## Tabulated mean nearest-neighbour distance, formation energy and density of crystals of space group C2/c

The table below lists the mean nearest-neighbour distance, formation energy and density of 9 crystals of space group C2/c, as calculated with PBE in CP2K.

```
crystal  mean nearest-neighbour distance (Å)  formation energy (eV/atom)  density (g/cm³)
LiNbSe3                                 2.59                      -0.753             4.93
AgSbS2                                  2.50                      -0.188             4.97
Cs4SnO4                                 2.43                      -1.345             4.75
PdP2                                    2.27                      -0.443             5.42
Sc3InN4                                 2.23                      -1.394             5.32
Li2PbO3                                 2.19                      -1.423             6.56
HfTaVC3                                 2.17                      -0.717            11.40
YTaO4                                   1.96                      -3.320             7.43
LiVO3                                   1.76                      -2.358             2.19
```

In general, crystals with a larger mean nearest-neighbour distance also have a higher formation energy, although the relation is not strict. This does not hold for LiNbSe3 and PdP2. The mean nearest-neighbour distance is 2.59 Å for LiNbSe3 and 2.27 Å for PdP2, whereas the formation energy is -0.753 eV/atom for LiNbSe3 and -0.443 eV/atom for PdP2, so that the formation energy of LiNbSe3 is lower. A second exception is given by Cs4SnO4 and HfTaVC3. Of the two, the larger mean nearest-neighbour distance belongs to Cs4SnO4 (2.43 Å, against 2.17 Å for HfTaVC3), while its formation energy of -1.345 eV/atom is nonetheless lower than the -0.717 eV/atom of HfTaVC3.